### Crystals of three elements: maximum zone-centre phonon frequency without LO shift, shear modulus and elastic constant C33

For this report, the maximum zone-centre phonon frequency without LO shift, shear modulus and elastic constant C33 of 14 crystals of three elements were calculated with rigid-ion Morse using LAMMPS 22 Jul 2025, and the results are collected in the following table.

```
crystal   structure  max. phonon at Γ, no LO shift (cm⁻¹)  shear modulus (GPa)  C33 (GPa)
MgCoO2          R3m                                661.21                   31     199.37
CaZn5O6          R3                                706.87                   34     149.07
MgZnO2          R3m                                647.47                   34     219.76
TiSiO4         R-3m                               1113.29                   35     198.88
Mg2Zn5O7        R3m                                711.75                   36     229.53
Sr3Al2O6     I4/mmm                                746.23                   36     202.20
Zn5NiO6        P3m1                                658.97                   38     171.95
Ca3Zn2O5       R-3m                                667.48                   57     245.03
SrCa3O4        R-3m                                569.55                   59     163.15
Mg2Ge3O8     P6_3mc                                915.25                   67     205.44
MgSnO3          R-3                                751.45                   69     225.72
ZrTiO4        I-4m2                                939.06                   77     245.32
Mg4ZnO5      I4/mmm                                682.69                  103     300.70
ScAlO3          R3c                                826.56                  106     302.47
```

- Crystals with a higher elastic constant C33 tend to have a higher shear modulus as well, although this is a general tendency and not a strict rule.
- When MgZnO2 and SrCa3O4 are compared, the tendency is reversed: MgZnO2 has the higher elastic constant C33, 219.76 GPa against 163.15 GPa, yet its shear modulus is lower, 34 GPa against 59 GPa.
- Of all the crystals in the table, ScAlO3 has the highest elastic constant C33 at 302.47 GPa, while CaZn5O6 has the lowest elastic constant C33 at 149.07 GPa.
- The mean elastic constant C33 of the other crystals is 227.39 GPa, while the 3 that contain calcium reach a mean of 185.75 GPa.
- Sr3Al2O6 and Mg2Ge3O8 have nearly the same elastic constant C33 (202.20 GPa and 205.44 GPa), but their shear modulus differs clearly, being 36 GPa for Sr3Al2O6 and 67 GPa for Mg2Ge3O8.